### Films that contain mercury compared by electron affinity, minimum direct gap, mean nearest-neighbour distance and ionisation energy

The table lists the electron affinity, minimum direct gap, mean nearest-neighbour distance and ionisation energy of 17 films that contain mercury, all calculated with PBEsol in the unnamed code.

```
crystal             crystal structure                     film  electron affinity (eV)  minimum direct gap (eV)  mean nearest-neighbour distance (Å)  ionisation energy (eV)
KHgAs(11-20)                 P6_3/mmc                    6.8 Å                    3.72                      0.2                                 2.79                   3.930
MgHgTe2(110)                    I-42d                   11.4 Å                    4.00                      1.4                                 2.76                   5.352
Cd4HgTe5(100)                     I-4                   20.5 Å                    4.50                      0.6                                 2.76                   5.130
Hg5Te3Se2(110)                      –  12 Å, Se at the surface                    4.86                      0.2                                 2.71                   5.081
ZnCd3HgTe5(010)                    Cm                    4.5 Å                    3.43                      1.9                                 2.67                   5.289
Zn2Hg3Te4Se(11-20)                R3m                    4.4 Å                    3.58                      1.7                                 2.59                   5.243
ZnHg3Te2Se2(010)                   Cm                    6.6 Å                    4.25                      0.9                                 2.57                   5.131
MgCdHg3S5(100)                   Imm2                    8.3 Å                    4.64                      1.1                                 2.46                   5.779
Mg2Zn2HgSe5(100)                I-4m2                    4.1 Å                    3.78                      1.8                                 2.43                   5.587
MgHgS2(010)                        Cm                   10.3 Å                    4.36                      1.7                                 2.43                   6.037
Hg5Si2Ge3S5(11-20)                  –   9 Å, Si at the surface                    4.67                      0.9                                 2.43                   5.186
ZnHgSeS(11-20)                   P3m1                   10.1 Å                    4.47                      1.0                                 2.40                   5.519
BeCdHgSe3(11-20)                 P3m1                    4.1 Å                    3.90                      2.0                                 2.36                   5.912
Zn3Hg2SeS4(11-20)                   –   8 Å, Se at the surface                    4.30                      1.5                                 2.35                   5.776
ZnHgS2(10-10)                  P6_3mc                    6.8 Å                    4.58                      1.0                                 2.31                   5.538
HgP4(010)                      P2_1/c                   13.0 Å                    4.44                      0.5                                 2.26                   4.878
Be2CdHgS4(11-20)                 P3m1                    9.3 Å                    4.05                      1.6                                 2.21                   5.642
```

MgHgS2(010) has the highest ionisation energy in the table, 6.037 eV, while KHgAs(11-20) has the lowest, 3.930 eV. On the whole, the crystals with a higher ionisation energy are also the ones with a larger minimum direct gap. Compare MgCdHg3S5(100) and ZnCd3HgTe5(010). The ionisation energy of MgCdHg3S5(100) is higher (5.779 eV against 5.289 eV), but its minimum direct gap is smaller (1.1 eV against 1.9 eV).